Below are the mean nearest-neighbour distance, formation energy and density of 7 crystals that contain molybdenum. These were computed, not measured. We used r2SCAN as run in the unnamed plane-wave code. Unlike the other columns, the mean atomic mass was not computed. It was derived from the formula.

| crystal | mean nearest-neighbour distance (Å) | formation energy (eV/atom) | mean atomic mass (u) | density (g/cm³) |
|---|---|---|---|---|
| TiAg2MoO6 (P4/mmm) | 2.0443 | -1.80 | 46 | 6.5 |
| Ta4NbMo3C6 (Pm) | 2.1512 | -0.46 | 84 | 11.7 |
| TaMoAs4 (P2/m) | 2.5759 | -0.39 | 96 | 9.1 |
| TaNbMo (I4mm) | 2.7706 | -0.13 | 123 | 12.0 |
| Co3Mo3Si2Ge2 (Pm) | 2.3191 | -0.09 | 67 | 8.0 |
| Ti6TaCu4Mo (I4/mmm) | 2.6860 | -0.03 | 68 | 7.5 |
| AgMo (P2_1/m) | 2.6449 | 0.43 | 102 | 10.3 |

The highest density belonged to TaNbMo. It came to 12.0 g/cm³. The lowest belonged to TiAg2MoO6, at 6.5 g/cm³. Mean atomic mass and density tended to rise together. A higher mean atomic mass usually came with a higher density. Compare TaMoAs4 with Ta4NbMo3C6. The mean atomic mass of TaMoAs4 was 96 u, that of Ta4NbMo3C6 was 84 u. The density came to 9.1 g/cm³ and 11.7 g/cm³. So the density of TaMoAs4 was lower, against the tendency. Why was TaMoAs4 less dense than Ta4NbMo3C6 despite its heavier atoms? Its atoms took up more room, 17.524 Å³ against 11.913 Å³. Density is mean atomic mass divided by volume per atom, so the volume settled it.